For 13 crystals that contain cobalt, density of states near the Fermi level, degree of spin polarisation near the Fermi level and maximum atomic spin moment were computed. The method was LDA, and the program was FLEUR. The table shows the results. The structures used here come from a relaxation with PBE. That step came first. No calculation is needed for the mean atomic mass. The formula gives it.

| crystal | DOS within 0.2 eV of the Fermi level (states/eV per atom) | mean atomic mass (u) | degree of spin polarisation (%) | max. spin moment of an atom (μB) |
|---|---|---|---|---|
| Fe2CoNi2Pt3 (Pmm2) | 0.8 | 109 | 45.85 | 2.97 |
| Fe2CoPt (R3m) | 1.1 | 91 | 56.56 | 2.73 |
| Mn2AlInCo4 (R-3m) | 0.7 | 61 | 65.66 | 2.63 |
| FeCo2 (CdI2 type) | 1.3 | 58 | 44.06 | 2.27 |
| CoPd (R-3m) | 1.2 | 83 | 75.39 | 1.91 |
| CoRh (WC type) | 1.4 | 81 | 1.64 | 1.80 |
| Co2AgRh (P3m1) | 0.9 | 82 | 20.45 | 1.79 |
| Co2NiIr (P3m1) | 1.4 | 92 | 12.89 | 1.71 |
| Co2Cu (I4/mcm) | 1.2 | 60 | 71.49 | 1.65 |
| CoCu (NiAs type) | 1.2 | 61 | 67.01 | 1.53 |
| MgCo4Ge (P-6m2) | 1.7 | 55 | 59.25 | 1.22 |
| AlCoCu2 (P4/mmm) | 0.9 | 53 | 52.73 | 1.16 |
| AlCo (NiAs type) | 1.0 | 43 | 13.65 | 0.39 |

Where the maximum atomic spin moment is larger, the mean atomic mass is mostly higher too. Mn2AlInCo4 and Co2NiIr break the trend. The maximum atomic spin moment is larger for Mn2AlInCo4 (2.63 μB) than for Co2NiIr (1.71 μB). The mean atomic mass is lower for Mn2AlInCo4 (61 u) than for Co2NiIr (92 u). Split the table by whether the crystals contain iron. The 3 that do have a mean maximum atomic spin moment of 2.66 μB. The others have a mean of 1.58 μB.